We consider 16 crystals of space group P3m1 that contain sulfur. Their mean nearest-neighbour distance and density were calculated with VASP at the rev-vdW-DF2 level and are listed below.

| crystal | mean nearest-neighbour distance (Å) | density (g/cm³) |
|---|---|---|
| NbW2MoS8 | 2.429 | 6.17 |
| WMoSeS3 | 2.436 | 6.79 |
| Mo3Se2S4 | 2.454 | 5.72 |
| TaW3Se3S5 | 2.475 | 8.11 |
| ZrWSeS3 | 2.516 | 5.99 |
| ZrWSnS6 | 2.524 | 5.17 |
| Ti3Se5S | 2.524 | 5.01 |
| MoSnSeS3 | 2.531 | 5.10 |
| ZrSn4Se2S8 | 2.612 | 4.61 |
| Ge2Sn2TeSe4S3 | 2.630 | 5.37 |
| NbSn3Se3S5 | 2.643 | 5.19 |
| ZrMoTe2SeS | 2.653 | 6.39 |
| HgPbSeS | 2.687 | 6.58 |
| Sn5Se7S3 | 2.692 | 5.44 |
| HfMoTe3S | 2.698 | 7.47 |
| HgBiS2 | 2.701 | 6.28 |

Knowing the mean nearest-neighbour distance of a crystal in this table does not allow a reliable estimate of its density.